Table of formation energy, mean nearest-neighbour distance and minimum direct gap, crystals that contain selenium

7 crystals that contain selenium are listed below with their formation energy, mean nearest-neighbour distance and minimum direct gap. All values were calculated with r2SCAN+D3(BJ) in GPAW.

| crystal | structure | formation energy (eV/atom) | mean nearest-neighbour distance (Å) | minimum direct gap (eV) |
|---|---|---|---|---|
| MgSe | rock salt | -1.496 | 2.72 | 3.6 |
| MgSe | NiAs type | -1.483 | 2.72 | 3.4 |
| ZnSe | P4/nmm | -0.636 | 2.50 | 2.1 |
| Al2TeSe | R3m | -0.591 | 2.55 | 1.9 |
| WTeSe | Pm | -0.355 | 2.59 | 1.1 |
| ZnHgSeS | P3m1 | -0.574 | 2.41 | 0.7 |
| AlCd2AuSe4 | I-42m | -0.638 | 2.48 | 0.7 |

Where the minimum direct gap is larger, the mean nearest-neighbour distance is usually larger too. Compare ZnSe and WTeSe: minimum direct gap 2.1 eV against 1.1 eV, mean nearest-neighbour distance 2.50 Å against 2.59 Å. Despite the larger minimum direct gap, ZnSe has the smaller mean nearest-neighbour distance.